The table lists the bulk modulus, mean nearest-neighbour distance and elastic constant C11 of 20 crystals of two elements, as calculated with PET-MAD-S 1.6 in UPET 0.3.1.

```
crystal,structure,bulk modulus (GPa),mean nearest-neighbour distance (Å),C11 (GPa)
GeSe,R3m,31.11,2.6377,83.32
Si5Pb3,P3m1,37.47,2.4899,82.39
LaSb,rock salt,46.82,3.2740,116.02
BaSi2,P4_332,52.67,2.7578,86.07
Ge4Sn,I-4m2,55.02,2.5309,99.97
Ge9Sn,R3m,56.93,2.4777,102.60
SiGe,R3,70.08,2.4055,154.06
Si5Sn,I-4m2,76.94,2.4080,141.96
Sc2Ga,P6_3/mmc,76.99,2.8672,147.68
ZnAl7,R-3m,83.70,2.7890,130.15
CaF2,fluorite,85.44,2.3606,148.56
CdCu,CsCl type,94.60,2.7324,105.70
Ti4Al3,P6_3/m,98.43,2.7201,177.74
Au5Sn,R32,109.19,2.9473,128.05
WS3,ReO3 type,120.32,2.3309,242.21
WO3,P4/nmm,146.54,1.8153,308.67
CuO,wurtzite,158.14,1.9293,161.96
Nb3W5,Im-3m,184.85,2.7894,293.71
PdPt4,R-3m,205.01,2.7749,265.17
TcO3,ReO3 type,227.39,1.8662,568.95
```

A general tendency is observed for the elastic constant C11 and the bulk modulus to rise together. One departure is seen for SiGe, whose elastic constant C11 of 154.06 GPa is higher than the 105.70 GPa of CdCu, while its bulk modulus of 70.08 GPa is lower than the 94.60 GPa of CdCu.